**Effective electron masses of crystals of space group R3**

For 10 crystals of space group R3, effective electron masses were calculated with PBE, using CP2K. All geometries come from an earlier relaxation with PBEsol. Unlike the other columns, mean atomic mass needs no calculation beyond the formula.

```json
[
  {"crystal": "ScTiRuBiO6", "electron mass (mₑ)": 3.14, "mean atomic mass (u)": 50},
  {"crystal": "ZnCdSn2O6", "electron mass (mₑ)": 0.17, "mean atomic mass (u)": 51},
  {"crystal": "YScGa2O6", "electron mass (mₑ)": 0.40, "mean atomic mass (u)": 37},
  {"crystal": "MgZn5S6", "electron mass (mₑ)": 0.19, "mean atomic mass (u)": 45},
  {"crystal": "MgZn5Te6", "electron mass (mₑ)": 0.10, "mean atomic mass (u)": 93},
  {"crystal": "AlGaIn2S6", "electron mass (mₑ)": 0.11, "mean atomic mass (u)": 52},
  {"crystal": "MgZn5O6", "electron mass (mₑ)": 0.19, "mean atomic mass (u)": 37},
  {"crystal": "Mn3SO6", "electron mass (mₑ)": 0.38, "mean atomic mass (u)": 29},
  {"crystal": "MgZn5Se6", "electron mass (mₑ)": 0.11, "mean atomic mass (u)": 69},
  {"crystal": "Al2GaInO6", "electron mass (mₑ)": 0.29, "mean atomic mass (u)": 33}
]
```

Of all crystals here, ScTiRuBiO6 has the largest effective electron mass and MgZn5Te6 the smallest. The mean atomic mass and the effective electron mass tend to move in opposite directions: a higher mean atomic mass mostly comes with a smaller effective electron mass. ScTiRuBiO6 does not fit this trend. Its mean atomic mass is higher than that of Al2GaInO6 (50 u against 33 u), yet its effective electron mass is larger (3.14 mₑ against 0.29 mₑ).